# The distance to the site's neighbours, change in volume per atom and substitution energy of point defects in crystals that contain potassium from calculation

Listed in the table are the distance to the site's neighbours, change in volume per atom and substitution energy of 9 point defects in crystals that contain potassium, computed with PBEsol using the VASP 6.6.1 code.

```
crystal	crystal structure	defect	mean distance to neighbours (Å)	change in volume (%)	substitution energy (eV)
KNbO3	R3m	W-doped, cell of 35 atoms	1.94	-1.86	1.94
K2Hg2BiSb	P-6m2	Cd-doped, cell of 24 atoms	2.81	0.14	0.04
K2NiO2	I4/mmm	H-doped, −1% biaxial strain in the (001) plane, cell of 25 atoms	1.58	-0.37	3.18
KBrO4	I4_1/a	Rb-doped, cell of 24 atoms	2.90	2.62	0.00
KMgAs	P6_3mc	Ag-doped, cell of 24 atoms	2.57	-0.78	1.41
KTaO3	cubic perovskite	Ti-doped, cell of 40 atoms	2.00	-0.29	2.10
KMo3S3	P6_3/m	W-doped, cell of 28 atoms	2.61	0.11	0.47
K2NaGaAs2	C2/c	Ti-doped, cell of 24 atoms	2.52	0.81	-0.36
KLaTa2O6	P4/mmm	N-doped, cell of 30 atoms	1.94	0.04	2.26
```

Rb-doped KBrO4 stands out with the largest distance to the site's neighbours in the table (2.90 Å), while the smallest distance to the site's neighbours belongs to H-doped K2NiO2 (1.58 Å). A larger distance to the site's neighbours and a lower substitution energy tend to go together in these crystals, even if not every crystal fits the pattern. Cd-doped K2Hg2BiSb and Ti-doped K2NaGaAs2 are an example that does not fit. Although the distance to the site's neighbours of Cd-doped K2Hg2BiSb is larger (2.81 Å, versus 2.52 Å for Ti-doped K2NaGaAs2), its substitution energy is higher (0.04 eV, versus -0.36 eV). Averaged over the 5 crystals that contain oxygen, the distance to the site's neighbours is 2.07 Å. For the remaining crystals the average is 2.63 Å. Ag-doped KMgAs and Ti-doped K2NaGaAs2 have nearly the same distance to the site's neighbours, 2.57 Å and 2.52 Å, but clearly different values of substitution energy: 1.41 eV and -0.36 eV.